### Computed band gap and volume per atom across crystals with the cubic perovskite structure

This section collects band gap and volume per atom for 20 crystals with the cubic perovskite structure. The values are results of WC calculations carried out with SIESTA. Only the mean atomic mass is not a calculated quantity here. It is fixed by the formula.

\begin{tabular}{lrrr}
\hline
crystal & band gap (eV) & volume per atom (Å³) & mean atomic mass (u) \\
\hline
CsSnBr3 & 0.20 & 38.24 & 98.27 \\
BaZrSe3 & 0.00 & 28.10 & 93.09 \\
BaZrS3 & 0.26 & 24.63 & 64.95 \\
KBiO3 & 0.00 & 15.77 & 59.21 \\
SnPbO3 & 0.81 & 13.83 & 74.78 \\
BaNbO3 & 0.00 & 13.64 & 55.65 \\
CaHfO3 & 3.59 & 13.46 & 53.31 \\
KZnF3 & 4.12 & 13.41 & 32.29 \\
LaAgO3 & 0.00 & 13.39 & 58.96 \\
KMgF3 & 7.00 & 12.94 & 24.08 \\
ScAgO3 & 0.00 & 12.55 & 40.16 \\
AlAgO3 & 0.00 & 12.42 & 36.57 \\
MgAuF3 & 0.00 & 12.24 & 55.65 \\
NaHgH3 & 0.00 & 12.14 & 45.32 \\
BaFeO3 & 0.00 & 11.94 & 48.23 \\
LaMnO3 & 0.00 & 11.42 & 48.37 \\
CaTiO3 & 1.84 & 11.36 & 27.19 \\
LaCuO3 & 0.00 & 11.21 & 50.09 \\
SrVO3 & 0.00 & 11.11 & 37.31 \\
LaAlO3 & 3.42 & 10.83 & 42.78 \\
\hline
\end{tabular}

The mean atomic mass and the volume per atom tend to rise together: a higher mean atomic mass usually comes with a larger volume per atom. Against this trend, LaCuO3 has a higher mean atomic mass than KZnF3 (50.09 u versus 32.29 u), and still the volume per atom of LaCuO3 is smaller: 11.21 Å³ against 13.41 Å³. The comparison of LaMnO3 with KMgF3 also runs against the tendency. Although the mean atomic mass of LaMnO3 is higher (48.37 u against 24.08 u), its volume per atom of 11.42 Å³ is smaller than the 12.94 Å³ found for KMgF3. The 13 crystals that contain oxygen have a mean volume per atom of 12.53 Å³, the others one of 20.24 Å³. Among these crystals, CsSnBr3 has the largest volume per atom (38.24 Å³), while LaAlO3 has the smallest (10.83 Å³).